**Data brief on crystals of four elements: density of states near the Fermi level and density**

For 7 crystals of four elements, I give the density of states near the Fermi level and density below. These are calculated values, obtained with LAK as implemented in VASP. Unlike the other columns, the mean atomic mass follows from the formula alone.

| crystal | structure | DOS within 0.2 eV of the Fermi level (states/eV per atom) | density (g/cm³) | mean atomic mass (u) |
|---|---|---|---|---|
| AlWCN | P3m1 | 0.2 | 8.19 | 59.21 |
| Zr3HfSi2Ge2 | Pm | 0.2 | 7.33 | 81.70 |
| Zr2Ti2NbN5 | Immm | 0.4 | 6.58 | 44.11 |
| ZnTlAsSe | R3m | 0.0 | 6.21 | 105.91 |
| Sr2TiBiO6 | Fm-3m | 0.2 | 6.13 | 52.81 |
| La2ScTiO6 | Fm-3m | 0.5 | 5.89 | 46.66 |
| KGeAsCl2 | P-6m2 | 1.1 | 2.92 | 51.51 |

For density of states near the Fermi level, the range runs from 0.0 states/eV per atom for ZnTlAsSe up to 1.1 states/eV per atom for KGeAsCl2. Crystals with a higher mean atomic mass mostly have a lower density of states near the Fermi level, though not in every case. KGeAsCl2 and Zr2Ti2NbN5 do not fit the tendency. With 51.51 u against 44.11 u, KGeAsCl2 has the higher mean atomic mass, while its density of states near the Fermi level of 1.1 states/eV per atom is higher than the 0.4 states/eV per atom of Zr2Ti2NbN5.